The table below lists the Debye temperature and mean nearest-neighbour distance of 10 crystals that contain iron. All values were calculated with EAM in LAMMPS 22 Jul 2025.

| crystal | elastic Debye temperature (K) | mean nearest-neighbour distance (Å) |
|---|---|---|
| Fe2CoPt (P-6m2) | 258.55 | 2.5053 |
| Fe2NiPt5 (I4/mmm) | 276.60 | 2.6568 |
| FeNi2Pt (R-3m) | 294.96 | 2.5139 |
| Fe4Co3 (R-3m) | 318.72 | 2.5226 |
| Fe3Co3Ni2 (P2/m) | 366.36 | 2.5101 |
| Fe3Co2Ni6Pd (Pm) | 373.71 | 2.4879 |
| FeCo4Ni4 (I4/mmm) | 417.22 | 2.4976 |
| Fe7Ni (Cmmm) | 442.89 | 2.4723 |
| FeNi7 (Fm-3m) | 445.20 | 2.4945 |
| Fe4Ni (I4/m) | 476.65 | 2.4728 |

Crystals with a higher Debye temperature generally had a smaller mean nearest-neighbour distance. An exception to this tendency was Fe4Co3: its Debye temperature was higher than that of Fe2CoPt (318.72 K against 258.55 K), yet its mean nearest-neighbour distance was larger (2.5226 Å against 2.5053 Å). Of the crystals in the table, Fe2NiPt5 had the largest mean nearest-neighbour distance, at 2.6568 Å, and Fe7Ni the smallest, at 2.4723 Å.